**Computed work function and surface energy of films that contain nickel**

Using GPAW 26.7.0 and r2SCAN, we determined the work function and surface energy of 16 films that contain nickel. The table summarizes these results.

```
crystal        crystal structure    film  work function (eV)  surface energy (J/m²)
NiRu(110)                 P4/mmm   9.1 Å               4.903                  2.756
YNiC2(010)                  Amm2   9.0 Å               4.249                  2.283
Al2CoNi(100)                P2_1   9.1 Å               4.611                  1.994
NiCu5(100)                  C2/m   6.1 Å               4.902                  1.645
Ni3Sn(0001)             P6_3/mmc   8.4 Å               4.831                  1.551
CoNi2Si6(100)             I4/mmm   7.6 Å               4.985                  1.532
TiNiSi4(101)              P4/mmm   6.3 Å               4.991                  1.427
Ni3S2(0001)                  R32   4.7 Å               5.387                  1.423
NiAs2(100)                  Pnnm  11.8 Å               4.848                  1.348
MgGaNi2(110)             Heusler   8.3 Å               4.314                  1.269
NiPdGe2(100)              Pmn2_1   5.3 Å               4.472                  1.266
CoNiSiGe(110)               Pmm2   8.9 Å               4.846                  1.085
Li2InNi(110)               F-43m   8.7 Å               3.952                  0.979
NiSi(001)                  P2_13   6.7 Å               4.675                  0.915
NiPdSi2(110)                Pmm2   4.6 Å               4.869                  0.863
NiSe(10-10)            NiAs type   9.5 Å               5.207                  0.528
```

The values gave no indication of a clear link between the work function and the surface energy. The work function ranged from 3.952 eV for Li2InNi(110) to 5.387 eV for Ni3S2(0001).